Minimum direct gap, electron affinity and ionisation energy results for films that contain tellurium

The following minimum direct gap, electron affinity and ionisation energy values were obtained from GPAW calculations with HSE06@PBE. The set comprised 16 films that contain tellurium. The structures were not relaxed in these runs. They had been relaxed earlier with PBE.

```
crystal,crystal structure,film,minimum direct gap (eV),electron affinity (eV),ionisation energy (eV)
BaTe(110),rock salt,12.5 Å,2.0,2.4,4.330
SnPbTe2(110),P4/mmm,16.2 Å,0.7,3.6,4.334
SrPbTe2(11-20),R-3m,9.4 Å,2.4,2.8,4.973
HgTe(10-10),P3_221,9.6 Å,1.2,3.9,5.181
Ge3TeSeS(010),Cm,4.0 Å,1.7,3.9,5.392
AgInTe2(110),I-42d,7.0 Å,1.9,4.0,5.736
Cd3Te2S(100),I-4m2,6.8 Å,1.9,3.9,5.761
ZnCd2Te3(11-20),P3m1,9.2 Å,2.1,3.6,5.762
GaTlTeSe(100),P4/mbm,8.5 Å,1.6,4.6,5.820
CdTe(110),zinc blende,4.7 Å,2.6,3.2,5.857
Cd3TeSeS(010),Imm2,11.1 Å,1.7,4.2,5.895
Zn2TeSe(11-20),P3m1,8.4 Å,2.6,3.5,6.070
Cd2TeSe(11-20),R3m,4.5 Å,2.6,3.5,6.082
ZnTe(11-20),wurtzite,4.3 Å,3.5,2.7,6.157
MgCdTe2(11-20),P3m1,4.6 Å,3.2,3.0,6.284
Zn2TeS(11-20),R3m,4.1 Å,3.5,2.9,6.422
```

The largest electron affinity in the table belonged to GaTlTeSe(100), at 4.6 eV, and the smallest to BaTe(110), at 2.4 eV. In most cases, the crystals with the larger minimum direct gap showed the smaller electron affinity. Against the tendency, AgInTe2(110) shows a larger minimum direct gap than SnPbTe2(110) (1.9 eV vs. 0.7 eV), while its electron affinity is larger (4.0 eV vs. 3.6 eV).